Using the unnamed code with r2SCAN, the formation energy, minimum optical phonon frequency and isotopically pure lattice thermal conductivity at 300 K were calculated for 12 crystals that contain titanium, and the results are collected in the table below.

```json
[
  {"crystal": "Ba2HfTiO6", "structure": "Fm-3m", "formation energy (eV/atom)": -3.53, "min. optical phonon at Γ (cm⁻¹)": 123.1, "lattice thermal conductivity at 300 K, single isotopes (W/(m K))": 7.6},
  {"crystal": "HfTi3O8", "structure": "C222", "formation energy (eV/atom)": -3.42, "min. optical phonon at Γ (cm⁻¹)": 76.5, "lattice thermal conductivity at 300 K, single isotopes (W/(m K))": 4.2},
  {"crystal": "TiO2", "structure": "Pbcn", "formation energy (eV/atom)": -3.32, "min. optical phonon at Γ (cm⁻¹)": 147.7, "lattice thermal conductivity at 300 K, single isotopes (W/(m K))": 7.8},
  {"crystal": "TiO2", "structure": "P2_1/c", "formation energy (eV/atom)": -3.29, "min. optical phonon at Γ (cm⁻¹)": 132.6, "lattice thermal conductivity at 300 K, single isotopes (W/(m K))": 9.9},
  {"crystal": "Sr6TiO8", "structure": "Fm-3m", "formation energy (eV/atom)": -3.08, "min. optical phonon at Γ (cm⁻¹)": 72.7, "lattice thermal conductivity at 300 K, single isotopes (W/(m K))": 4.2},
  {"crystal": "SrTi2PbO6", "structure": "Pmm2", "formation energy (eV/atom)": -3.00, "min. optical phonon at Γ (cm⁻¹)": 68.3, "lattice thermal conductivity at 300 K, single isotopes (W/(m K))": 3.7},
  {"crystal": "CaTi2PbO6", "structure": "Pmm2", "formation energy (eV/atom)": -2.98, "min. optical phonon at Γ (cm⁻¹)": 83.9, "lattice thermal conductivity at 300 K, single isotopes (W/(m K))": 3.9},
  {"crystal": "BaTi2PbO6", "structure": "Pmm2", "formation energy (eV/atom)": -2.98, "min. optical phonon at Γ (cm⁻¹)": 67.4, "lattice thermal conductivity at 300 K, single isotopes (W/(m K))": 4.1},
  {"crystal": "Ba3TiSn2O9", "structure": "P-3m1", "formation energy (eV/atom)": -2.78, "min. optical phonon at Γ (cm⁻¹)": 99.2, "lattice thermal conductivity at 300 K, single isotopes (W/(m K))": 6.9},
  {"crystal": "HfTiGe2O8", "structure": "I-4", "formation energy (eV/atom)": -2.63, "min. optical phonon at Γ (cm⁻¹)": 150.7, "lattice thermal conductivity at 300 K, single isotopes (W/(m K))": 6.1},
  {"crystal": "TiSnO4", "structure": "I4_1md", "formation energy (eV/atom)": -2.55, "min. optical phonon at Γ (cm⁻¹)": 79.1, "lattice thermal conductivity at 300 K, single isotopes (W/(m K))": 6.8},
  {"crystal": "Ti2N2O", "structure": "I4/mmm", "formation energy (eV/atom)": -2.18, "min. optical phonon at Γ (cm⁻¹)": 207.5, "lattice thermal conductivity at 300 K, single isotopes (W/(m K))": 25.6}
]
```

The highest isotopically pure lattice thermal conductivity at 300 K is found for Ti2N2O and the lowest for SrTi2PbO6, with values of 25.6 W/(m K) and 3.7 W/(m K). There is a general tendency for the isotopically pure lattice thermal conductivity at 300 K and the minimum optical phonon frequency to rise together, so a higher isotopically pure lattice thermal conductivity at 300 K usually comes with a higher minimum optical phonon frequency. Ba2HfTiO6 departs from this tendency: its isotopically pure lattice thermal conductivity at 300 K is higher than that of HfTiGe2O8 (7.6 W/(m K) against 6.1 W/(m K)), yet its minimum optical phonon frequency is lower (123.1 cm⁻¹ against 150.7 cm⁻¹).